Calculated Fermi velocity and maximum atomic spin moment of crystals of two elements

For 9 crystals of two elements, the Fermi velocity and maximum atomic spin moment are given in the following table. The values were obtained from calculations with PBEsol in Elk. Before these calculations, the crystal structures had been relaxed with PBE. The mean atomic mass is not calculated in the same way as the other columns. It is obtained from the formula alone.

```
crystal     structure  mean atomic mass (u)  mean Fermi velocity (×10⁵ m/s)  max. spin moment of an atom (μB)
Cu2Ru    antifluorite                    76                           2.343                               1.2
HoB2           P6/mmm                    62                           1.630                               3.8
CrH2         fluorite                    18                           3.190                               0.7
TbBi        rock salt                   184                           0.436                               5.8
AlNi3      Cu3Au type                    51                           2.339                               0.3
TmN         rock salt                    91                           0.662                               1.7
TiSi2        fluorite                    35                           3.343                               0.0
MnTe        NiAs type                    91                           2.834                               4.0
TmSb        NiAs type                   145                           0.680                               1.4
```

The maximum atomic spin moment ranges from 0.0 μB for TiSi2 to 5.8 μB for TbBi. As a rule, crystals with a larger maximum atomic spin moment are seen to have a higher mean atomic mass as well, although there are exceptions. An exception to this tendency is formed by HoB2 and TmSb. The maximum atomic spin moment of HoB2 is larger (3.8 μB against 1.4 μB), yet its mean atomic mass (62 u) is lower than that of TmSb (145 u).